## Crystals that contain selenium, calculated longitudinal speed of sound, maximum zone-centre phonon frequency without LO shift and Poisson's ratio

The table lists the longitudinal speed of sound, maximum zone-centre phonon frequency without LO shift and Poisson's ratio of 17 crystals that contain selenium, calculated with Stillinger-Weber in LAMMPS 22 Jul 2025.

```
crystal	longitudinal speed of sound (km/s)	max. phonon at Γ, no LO shift (cm⁻¹)	Poisson's ratio
Cd6Te5Se (Cm)	3.5	227.65	0.29
Zn7SeS6 (Imm2)	5.2	467.74	0.35
Zn3CdTe3Se (P3m1)	3.8	298.88	0.32
Hg4TeSeS2 (Cm)	3.2	334.02	0.35
Zn5CdHg2Se8 (Pm)	4.0	325.38	0.31
Zn2Cd4SeS5 (P3m1)	5.0	443.13	0.28
Hg4Te2SeS (Cm)	2.9	321.76	0.35
Hg5Te2Se3 (R3m)	2.9	209.24	0.34
Cd5TeSe2S2 (Imm2)	4.2	360.94	0.26
Zn3CdSeS3 (Amm2)	5.3	449.06	0.30
Zn5Te4Se (Cm)	4.1	304.85	0.32
ZnCd4Se2S3 (Imm2)	4.6	423.69	0.26
Zn2TeSe (Pmn2_1)	4.7	320.15	0.32
Zn4TeSeS2 (Cm)	5.2	438.79	0.32
Cd2SeS (P3m1)	4.4	363.13	0.24
Cd6TeSe3S2 (P2)	3.8	316.84	0.35
Cd2Hg2Te2SeS (Pmm2)	3.3	336.42	0.32
```

Maximum zone-centre phonon frequency without LO shift and longitudinal speed of sound mostly rise together: a higher maximum zone-centre phonon frequency without LO shift usually means a higher longitudinal speed of sound. This does not hold for Hg4TeSeS2 and Zn5Te4Se. The maximum zone-centre phonon frequency without LO shift of Hg4TeSeS2, 334.02 cm⁻¹, exceeds the 304.85 cm⁻¹ of Zn5Te4Se, but the longitudinal speed of sound of Hg4TeSeS2 is lower: 3.2 km/s against 4.1 km/s. Zn7SeS6 has the highest maximum zone-centre phonon frequency without LO shift in the table, 467.74 cm⁻¹, and Hg5Te2Se3 the lowest, 209.24 cm⁻¹.

The calculations say nothing about whether every one of these crystals can be made. Some have only been described on paper.